**Degree of spin polarisation near the Fermi level and net spin moment per atom of crystals that contain iron**

All values below are calculated results, not measurements: degree of spin polarisation near the Fermi level and net spin moment per atom of 9 crystals that contain iron, obtained with LDA using VASP.

\begin{tabular}{lrr}
\hline
crystal & degree of spin polarisation (\%) & net moment per atom (μB) \\
\hline
FeNi (P4/mmm) & 5.75 & 1.461 \\
FeCoNiPt (Pmmm) & 15.23 & 1.303 \\
Fe7CuC2 (P4/mmm) & 18.18 & 1.286 \\
Fe3NiO (Pm-3m) & 47.89 & 1.449 \\
Fe3NiN (Pm-3m) & 48.77 & 1.026 \\
ZnFeTe2 (R3m) & 67.21 & 0.713 \\
Fe3NiC (Pm-3m) & 73.31 & 1.159 \\
Fe3RuSn4 (R3) & 78.90 & 0.516 \\
Fe3NiP (Pm-3m) & 78.94 & 1.042 \\
\hline
\end{tabular}

The degree of spin polarisation near the Fermi level of Fe3NiP is the highest in the set (78.94 %), and that of FeNi is the lowest (5.75 %). Sorting by net spin moment per atom roughly reverses the order by degree of spin polarisation near the Fermi level, with a larger net spin moment per atom usually meaning a lower degree of spin polarisation near the Fermi level. The tendency breaks for Fe3NiC and Fe3NiN. Although the net spin moment per atom of Fe3NiC (1.159 μB) is larger than that of Fe3NiN (1.026 μB), the degree of spin polarisation near the Fermi level of Fe3NiC (73.31 %) is higher than that of Fe3NiN (48.77 %). Another case of this kind concerns Fe3NiP and ZnFeTe2. Of the two, Fe3NiP has the larger net spin moment per atom, 1.042 μB as opposed to 0.713 μB, whereas its degree of spin polarisation near the Fermi level is higher: 78.94 % against 67.21 % for ZnFeTe2. FeNi and Fe3NiO have nearly the same net spin moment per atom (1.461 μB and 1.449 μB) but clearly different degree of spin polarisation near the Fermi level (5.75 % and 47.89 %).